For 18 crystals that contain potassium, the band gaps were computed at the HSE06 level with the unnamed plane-wave code. The results are collected in the table. Mean atomic masses are obtained from the formulas alone and were not calculated.

| crystal | structure | band gap (eV) | mean atomic mass (u) |
|---|---|---|---|
| KBaI3 | cubic perovskite | 4.02 | 111.43 |
| KI | CsCl type | 4.31 | 83.00 |
| KYSe2 | P4/mmm | 0.84 | 71.49 |
| K2Te | antifluorite | 2.96 | 68.60 |
| KBr | P6_3/mmc | 5.30 | 59.50 |
| KBr | CsCl type | 5.10 | 59.50 |
| KTaO3 | cubic perovskite | 3.58 | 53.61 |
| K2Se | antifluorite | 3.01 | 52.39 |
| K2PdCl4 | P4/mmm | 3.17 | 46.63 |
| KCl | CsCl type | 6.23 | 37.27 |
| KCl | P6_3/mmc | 6.02 | 37.27 |
| KCl | zinc blende | 6.00 | 37.27 |
| K2S | antifluorite | 3.33 | 36.75 |
| KZnF3 | cubic perovskite | 6.28 | 32.29 |
| KF | rock salt | 8.07 | 29.05 |
| KF | CsCl type | 8.60 | 29.05 |
| KCSN | Pbcm | 5.33 | 24.29 |
| KMgF3 | cubic perovskite | 9.55 | 24.08 |

The band gap ranges from 0.84 eV for KYSe2 to 9.55 eV for KMgF3. Where the band gap is larger, the mean atomic mass is, as a rule, lower. Against this trend, the mean atomic mass of KI (83.00 u) is higher than that of K2Se (52.39 u), even though the band gap of KI (4.31 eV) is larger than that of K2Se (3.01 eV).